**Table of crystals of space group P4/mmm that contain carbon: density of states near the Fermi level and Fermi velocity**

With PBE in Elk, the density of states near the Fermi level and Fermi velocity were calculated for 8 crystals of space group P4/mmm that contain carbon. The results are listed in the table. Before these calculations, the structures had been relaxed with PBEsol. The mean atomic mass is fixed by the formula. It is not obtained from the calculations.

| crystal | mean atomic mass (u) | DOS within 0.2 eV of the Fermi level (states/eV per atom) | mean Fermi velocity (×10⁵ m/s) |
|---|---|---|---|
| Hf2CN | 95.75 | 0.215 | 9.1 |
| Zr2CN | 52.12 | 0.249 | 8.1 |
| Ti2CN | 30.44 | 0.309 | 6.1 |
| TiNbC2 | 41.20 | 0.316 | 6.3 |
| ZrTaCN | 74.55 | 0.317 | 8.9 |
| ZrNbCN | 52.54 | 0.358 | 7.9 |
| TaWC2 | 97.20 | 0.393 | 8.5 |
| TaMoC2 | 75.23 | 0.454 | 7.0 |

The Fermi velocity ranges from 6.1 ×10⁵ m/s for Ti2CN to 9.1 ×10⁵ m/s for Hf2CN. A tendency is seen between Fermi velocity and mean atomic mass. Where the Fermi velocity is higher, the mean atomic mass is mostly higher too.

Zr2CN is an exception. Its Fermi velocity is higher than that of TaMoC2 (8.1 ×10⁵ m/s against 7.0 ×10⁵ m/s). Yet its mean atomic mass, 52.12 u, is lower than that of TaMoC2, 75.23 u. For Ti2CN 6.1 ×10⁵ m/s, Zr2CN 8.1 ×10⁵ m/s, Hf2CN 9.1 ×10⁵ m/s, a single element moves down its group. Each step raises the Fermi velocity.